We calculated the band gap and energy above the bulk of 9 sheets that contain sulfur using rev-vdW-DF2 as implemented in Quantum ESPRESSO. The table below collects the values.

```
crystal,form,band gap (eV),energy above the bulk (J/m²)
Pb4TeSe2S,2 layers,0.925,0.44
Mo2Te3S,2 layers,0.649,0.37
Hf2TiS6,2 layers,0.636,0.34
ZrSeS,3 layers,0.530,0.34
CoSbS3,2 layers,0.206,0.36
Ta2PdS6,2 layers,0.000,0.38
Ga2AgSbS5,2 layers,0.000,0.32
CoMoSe2S2,2 layers,0.000,0.46
HfPtTe2S2,2 layers,0.000,0.39
```

There was no obvious pattern connecting the band gap to the energy above the bulk in this set.